Results for crystals of four elements: densities of states near the Fermi level

Calculations with AM05 in VASP 6.6.1 gave the densities of states near the Fermi level of the 10 crystals of four elements shown below. All structures had been relaxed with r2SCAN before these calculations. Mean atomic masses are taken from the formulas, not from the calculations. These calculations leave open whether every crystal listed can be made. Some are known only on paper.

```
crystal,structure,mean atomic mass (u),DOS within 0.2 eV of the Fermi level (states/eV per atom)
In2Au2PdSb,R3m,141.96,0.4
Ga2InBi2Sb,P3m1,132.33,0.1
YRe2SiC,Cmcm,100.28,0.4
TaWMo2N4,Pmm2,76.59,0.5
Zr2Ru3MoSi3,Amm2,73.98,0.6
MgZn3Sb2S,P4/mmm,70.86,0.4
LaLuTi2O6,I-42m,50.56,0.6
ZrTiV2Si4,Pmm2,44.16,0.6
ZrTi2VC4,C2/m,35.74,0.3
LuYB4C4,P4/m,35.52,0.2
```

Within this set, the density of states near the Fermi level does not follow the mean atomic mass in any recognizable way. The 3 crystals that contain silicon have a mean density of states near the Fermi level of 0.5 states/eV per atom, against 0.4 states/eV per atom for the others.